### Reading a table of electron affinity, ionisation energy, surface energy and band gap for films with (100) faces

Here we look at 16 films with (100) faces. For each one, the electron affinity, ionisation energy, surface energy and band gap were computed with r2SCAN, using VASP 6.6.1, and the results are collected in the table.

| crystal | crystal structure | film | electron affinity (eV) | ionisation energy (eV) | surface energy (J/m²) | band gap (eV) |
|---|---|---|---|---|---|---|
| NaBF4(100) | Cmcm | 3.4 Å | 1.0 | 9.7 | 0.187 | 8.7 |
| WO3(100) | P4/ncc | 5.2 Å | 5.5 | 8.7 | 0.972 | 3.2 |
| HfSnO4(100) | Cmmm | 13.4 Å | 5.8 | 7.8 | 1.181 | 2.0 |
| ScTaO4(100) | I-4m2 | 3.9 Å | 3.0 | 7.7 | 0.796 | 4.7 |
| HfTiO4(100) | Pmma | 3.9 Å | 4.2 | 7.4 | 0.883 | 3.2 |
| SiO2(100) | I4_1/amd | 5.3 Å | 2.3 | 7.1 | 1.439 | 4.8 |
| Sr2TiSnO6(100) | P4/mbm | 11.3 Å | 3.6 | 6.5 | 1.234 | 2.9 |
| In2O3(100) | C2/m | 5.8 Å | 5.2 | 6.5 | 0.922 | 1.2 |
| Ag2HgGeSe4(100) | I-42m | 5.9 Å | 4.5 | 5.9 | 0.382 | 1.4 |
| Ag2S(100) | P4_32_12 | 8.9 Å | 4.4 | 5.7 | 0.329 | 1.2 |
| MgHg2Te3(100) | I-4m2 | 9.2 Å | 4.1 | 5.4 | 0.215 | 1.3 |
| PbSbS2Br(100) | C2/m | 20.5 Å | 4.3 | 5.2 | 0.185 | 0.9 |
| Hf2N2O(100) | C2/m | 17.7 Å | 2.6 | 5.0 | 1.831 | 2.4 |
| Al2InSb3(100) | I-4m2 | 11.1 Å | 4.1 | 4.9 | 0.571 | 0.8 |
| GaInSb2(100) | Pmn2_1 | 6.7 Å | 4.4 | 4.9 | 0.508 | 0.5 |
| Pb2SeS(100) | P4/nmm | 8.6 Å | 3.3 | 4.7 | 0.267 | 1.4 |

Of all the crystals listed, NaBF4(100) has the largest band gap and GaInSb2(100) the smallest band gap, with 8.7 eV and 0.5 eV. A crystal with a higher ionisation energy will, more often than not, also have a larger band gap. In2O3(100) and Hf2N2O(100) run against this tendency. In2O3(100) has the higher ionisation energy of the two (6.5 eV and 5.0 eV), while its band gap is smaller (1.2 eV and 2.4 eV). The same kind of deviation appears for PbSbS2Br(100) and Pb2SeS(100). Although PbSbS2Br(100) has the higher ionisation energy of the two (5.2 eV versus 4.7 eV), its band gap is smaller: 0.9 eV for PbSbS2Br(100) and 1.4 eV for Pb2SeS(100). Averaged over the 3 crystals that contain antimony, the band gap is 0.7 eV, compared with 3.0 eV for the remaining crystals.